### Point defects in crystals that contain potassium: change in volume per atom and distance to the site's neighbours

Using UPET at the PET-OMat-S+D3(BJ) level, we obtain the change in volume per atom and distance to the site's neighbours for 9 point defects in crystals that contain potassium. The table below summarizes them.

| crystal | crystal structure | defect | change in volume (%) | mean distance to neighbours (Å) |
|---|---|---|---|---|
| K2NaCl3 | P-3m1 | 16.7% Se, +1.5% biaxial strain in the (0001) plane | 3.615 | 3.315 |
| KCl | rock salt | Te-doped, cell of 32 atoms | 3.163 | 3.293 |
| CsKGaAgF6 | F-43m | Rb-doped, cell of 40 atoms | -0.950 | 3.044 |
| KMgF3 | cubic perovskite | Cs-doped, cell of 35 atoms | 2.277 | 2.929 |
| KZnBi | P4/nmm | 25% Ga | 2.282 | 2.927 |
| K2SnAs2S6 | P-3 | 16.7% Cl | 5.899 | 2.831 |
| KHgAs | P6_3/mmc | 12.5% Sn | 1.798 | 2.719 |
| KPt2S3 | R-3m | Se-doped, cell of 24 atoms | 0.791 | 2.472 |
| KLaTi2O6 | P4/mmm | 25% Sb | 3.312 | 2.000 |

For the distance to the site's neighbours, K2NaCl3 with 16.7% Se marks the upper end of the table at 3.315 Å, and KLaTi2O6 with 25% Sb marks the lower end at 2.000 Å. In this table the change in volume per atom and the distance to the site's neighbours show no clear relation.